This entry collects 12 point defects in crystals that contain palladium. For each one, the distance to the site's neighbours and change in volume per atom were calculated with PET-OMat-S, and the runs were done in UPET.

```
crystal      crystal structure                      defect  mean distance to neighbours (Å)  change in volume (%)
Pd                         fcc  Fe-doped, cell of 27 atoms                            2.744                 −0.80
LaPd2As2                I4/mmm  Cu-doped, cell of 25 atoms                            2.495                 −0.70
La2Pd3IrGe4               P4mm                      25% Zn                            2.546                 −0.31
Ti2Pd3Si2                  R3m                    12.5% Ge                            2.881                 −0.11
Ni4PdPt2                   R3m                    6.25% Al                            2.622                  0.46
CoNiPd                    P3m1                    11.1% Mn                            2.611                  0.65
NiPdPt2Si4                  Pm                    12.5% Au                            2.732                  0.78
NiPd2PtSi4                  Pm                    12.5% Au                            2.736                  0.98
PdPtTe2                     Pm                      25% Al                            2.730                  0.99
MnNi6Pd                 P4/mmm                    8.33% Zn                            2.542                  1.37
MgPd3                   I4/mmm                    16.7% Cd                            2.864                  3.96
Pd2Si             antifluorite  Bi-doped, cell of 24 atoms                            2.743                  5.02
```

Knowing the distance to the site's neighbours of a crystal here tells you little about its change in volume per atom, because the two do not track each other in any clear way. NiPd2PtSi4 with 12.5% Au and Bi-doped Pd2Si have nearly the same distance to the site's neighbours (2.736 Å and 2.743 Å), but their changes in volume per atom differ clearly: 0.98 % against 5.02 %. At 2.881 Å, Ti2Pd3Si2 with 12.5% Ge tops the table in distance to the site's neighbours, while Cu-doped LaPd2As2 sits at the bottom with 2.495 Å.